Using UPET with PET-OMat-S, we computed shear modulus, maximum zone-centre phonon frequency without LO shift and mean nearest-neighbour distance for 7 crystals of space group Pm. The values follow.

| crystal | shear modulus (GPa) | max. phonon at Γ, no LO shift (cm⁻¹) | mean nearest-neighbour distance (Å) |
|---|---|---|---|
| Cd3Pt3SnSb | 18.8 | 183.0 | 2.732 |
| VPd3Pt2Si3 | 46.8 | 376.2 | 2.462 |
| Pt8Si3Ge | 38.7 | 412.5 | 2.426 |
| Ta2VMoP4 | 95.6 | 418.0 | 2.463 |
| NbCo4Ni3Si4 | 59.8 | 446.3 | 2.340 |
| CoNi4Pt3Si8 | 66.0 | 457.1 | 2.326 |
| HfMoCN | 128.0 | 748.1 | 2.099 |

Crystals whose mean nearest-neighbour distance is larger tend to have a lower maximum zone-centre phonon frequency without LO shift. One case against the tendency is Ta2VMoP4 versus VPd3Pt2Si3: mean nearest-neighbour distance 2.463 Å against 2.462 Å, but maximum zone-centre phonon frequency without LO shift 418.0 cm⁻¹ against 376.2 cm⁻¹, so the maximum zone-centre phonon frequency without LO shift of Ta2VMoP4 is higher.